Crystals that contain sulfur: elastic constant C13, mean nearest-neighbour distance and density

This table records the elastic constant C13, mean nearest-neighbour distance and density calculated for 11 crystals that contain sulfur. The unnamed code was used with rVV10 throughout.

```
crystal	structure	C13 (GPa)	mean nearest-neighbour distance (Å)	density (g/cm³)
SiS2	CdI2 type	9.8	2.336	2.7
TaWS4	P-6m2	11.2	2.469	7.1
TaMoS4	P-6m2	11.3	2.468	5.8
NbWS4	P-6m2	11.4	2.471	5.8
W4TeS7	P3m1	13.4	2.471	7.7
ZrNb3S8	P-3m1	13.7	2.516	4.2
TaNb3S8	P-3m1	14.8	2.499	5.0
ZrSn3S8	P-3m1	14.8	2.614	4.2
ZrPt3S8	P-3m1	25.0	2.455	6.3
ZnPbS2	P6_3mc	25.8	2.486	5.6
NiS2	P6_3mc	27.0	2.288	4.0
```

The elastic constant C13 ranged from 9.8 GPa for SiS2 to 27.0 GPa for NiS2. The density and the elastic constant C13 appeared unrelated across the table. Averaged over the 3 crystals that contain tungsten, the elastic constant C13 was 12.0 GPa. For the rest it was 17.8 GPa.